Here we look at 11 crystals that contain magnesium. Their band gap, extinction coefficient at 193 nm and density were calculated with r2SCAN, using VASP 6.6.1, and are collected in the table. Unlike the other columns, the mean atomic mass comes straight from the formula and not from the calculations.

| crystal | structure | band gap (eV) | extinction coefficient at 193 nm | density (g/cm³) | mean atomic mass (u) |
|---|---|---|---|---|---|
| MgPb2SeS2 | I4/mmm | 1.374 | 1.93 | 6.47 | 97 |
| Mg2HgAs2 | P3m1 | 0.221 | 2.43 | 6.10 | 80 |
| MgAg2GeSe4 | I-4 | 0.969 | 1.79 | 5.06 | 79 |
| Mg2ZnAs2 | P3m1 | 0.952 | 2.61 | 4.39 | 53 |
| Mg4Se3O | Pm-3m | 2.111 | 1.98 | 4.03 | 44 |
| MgSiO3 | R-3 | 7.107 | 0.00 | 3.81 | 20 |
| Mg5ZnO6 | P-6m2 | 3.268 | 0.31 | 3.56 | 24 |
| Mg5HgSe2S4 | P3m1 | 1.653 | 1.61 | 3.46 | 51 |
| Mg3ZnSe2S2 | Cmm2 | 3.007 | 1.55 | 3.18 | 45 |
| Mg7CdSi4 | P-43m | 0.000 | 2.20 | 2.58 | 33 |
| Mg2C3 | Pnnm | 1.973 | 0.88 | 2.25 | 17 |

- In this set, no crystal has an extinction coefficient at 193 nm above that of Mg2ZnAs2 (2.61), and none has one below that of MgSiO3 (0.00).
- Here the band gap and the extinction coefficient at 193 nm tend to move in opposite directions.
- Not every pair follows this. Although Mg2ZnAs2 has a larger band gap than Mg7CdSi4 (0.952 eV against 0.000 eV), its extinction coefficient at 193 nm is higher (2.61 against 2.20).
- A mean extinction coefficient at 193 nm of 0.76 is found for the 3 crystals that contain oxygen, and one of 1.88 for the rest.

Whether all of these crystals can be made is not something such calculations reveal. Some have only been studied on paper.